## Calculated bulk modulus, minimum optical phonon frequency and Young's modulus for crystals of space group Cm that contain sulfur

The table lists the bulk modulus, minimum optical phonon frequency and Young's modulus of 12 crystals of space group Cm that contain sulfur, calculated with PET-MAD-S 1.6+D3(BJ) in UPET 0.3.1.

| crystal | bulk modulus (GPa) | min. optical phonon at Γ (cm⁻¹) | Young's modulus (GPa) |
|---|---|---|---|
| W4TeS7 | 53 | 118.3 | 85.19 |
| NbReMoS6 | 52 | 109.0 | 82.47 |
| WMoTeS3 | 53 | 108.9 | 81.10 |
| Zn4TeSeS2 | 66 | 55.6 | 79.65 |
| Zn3TeSeS | 62 | 65.2 | 75.65 |
| TiMo3Se2S6 | 42 | 122.4 | 66.64 |
| AlGa2In3Se3S3 | 33 | 54.8 | 48.06 |
| ZrSnSe3S | 33 | 39.8 | 48.01 |
| Sb4Te4SeS | 33 | 35.1 | 47.45 |
| Bi4Te3S3 | 34 | 31.0 | 46.42 |
| BiSb3Te4S2 | 32 | 24.7 | 45.19 |
| AlIn7S8 | 34 | 23.0 | 44.92 |

Values of Young's modulus range from 44.92 GPa for AlIn7S8 to 85.19 GPa for W4TeS7. On the whole, the minimum optical phonon frequency rises with the Young's modulus.

Compare WMoTeS3 with TiMo3Se2S6: the Young's modulus is 81.10 GPa against 66.64 GPa, so higher for WMoTeS3, while the minimum optical phonon frequency of WMoTeS3 is lower, 108.9 cm⁻¹ against 122.4 cm⁻¹. The mean Young's modulus is 76.74 GPa over the 3 crystals that contain molybdenum and 57.84 GPa over the remainder.